## Values of band gaps for crystals that contain magnesium

Calculations with PBEsol+D3(BJ), performed in VASP, provide the band gaps of the 9 crystals that contain magnesium shown below. The crystal structures were relaxed beforehand with PBE. The mean atomic mass is not a calculated result but follows directly from the chemical formula.

| crystal | mean atomic mass (u) | band gap (eV) |
|---|---|---|
| MgHg2Te2Se (I-4m2) | 126.6 | 0.0 |
| MgZn4SnO6 (P3m1) | 41.7 | 0.1 |
| MgZn4CdO6 (P3m1) | 41.2 | 0.3 |
| Mg2Zn3O5 (R3m) | 32.5 | 1.2 |
| MgZnSe2 (P3m1) | 61.9 | 1.4 |
| Mg6ZnS7 (R-3m) | 31.1 | 1.8 |
| Mg6Te2SeS3 (P31m) | 48.0 | 1.8 |
| Mg6ZnO7 (R-3m) | 23.1 | 3.2 |
| MgO (rock salt) | 20.2 | 4.3 |

In most cases, a crystal with a larger band gap than another has the lower mean atomic mass of the two. The tendency does not hold for Mg6Te2SeS3 and Mg2Zn3O5: Mg6Te2SeS3 has the larger band gap of the two, 1.8 eV against 1.2 eV, but its mean atomic mass, 48.0 u, is higher than that of Mg2Zn3O5, 32.5 u. The largest band gap belongs to MgO (4.3 eV), the smallest to MgHg2Te2Se (0.0 eV).